**The minimum direct gap, electron affinity and ionisation energy of films that contain gallium**

For each of 10 films that contain gallium, the table gives the minimum direct gap, electron affinity and ionisation energy as calculated with PBE0@PBE in GPAW. All crystal structures were relaxed beforehand with r2SCAN.

| crystal | crystal structure | film | minimum direct gap (eV) | electron affinity (eV) | ionisation energy (eV) |
|---|---|---|---|---|---|
| CaGaGeH(11-20) | P3m1 | 10.4 Å | 1.77 | 3.1 | 4.6 |
| Al2GaInSbAs3(010) | Cm | 10.4 Å | 2.31 | 3.7 | 5.7 |
| GaB2As3(100) | Imm2 | 7.2 Å | 1.88 | 3.9 | 5.8 |
| GaAs(11-20) | wurtzite | 6.1 Å | 2.73 | 3.9 | 6.1 |
| Ga3AlAs4(11-20) | P3m1 | 6.0 Å | 2.25 | 3.9 | 6.1 |
| Ga2SeS(110) | Pmn2_1 | 10.4 Å | 2.90 | 3.5 | 6.4 |
| AlGaInN3(100) | P2_1 | 9.8 Å | 3.18 | 3.4 | 6.6 |
| GaN(110) | zinc blende | 8.0 Å | 3.49 | 3.5 | 7.0 |
| Ga3AlN4(010) | Cm | 6.3 Å | 4.02 | 3.1 | 7.1 |
| AgGaS2(110) | I-42d | 4.1 Å | 4.60 | 3.1 | 7.5 |

- Where the minimum direct gap is larger, the ionisation energy is generally higher too.
- One departure from the tendency involves Al2GaInSbAs3(010) and GaB2As3(100). Although Al2GaInSbAs3(010) has the larger minimum direct gap of the two, at 2.31 eV against 1.88 eV, its ionisation energy of 5.7 eV is lower than the 5.8 eV of GaB2As3(100).
- Taking the 4 crystals that contain arsenic separately gives a mean minimum direct gap of 2.29 eV, while the remaining crystals average 3.33 eV.
- At 4.60 eV, the minimum direct gap of AgGaS2(110) is the largest in the table. The minimum direct gap of CaGaGeH(11-20), at 1.77 eV, is the smallest.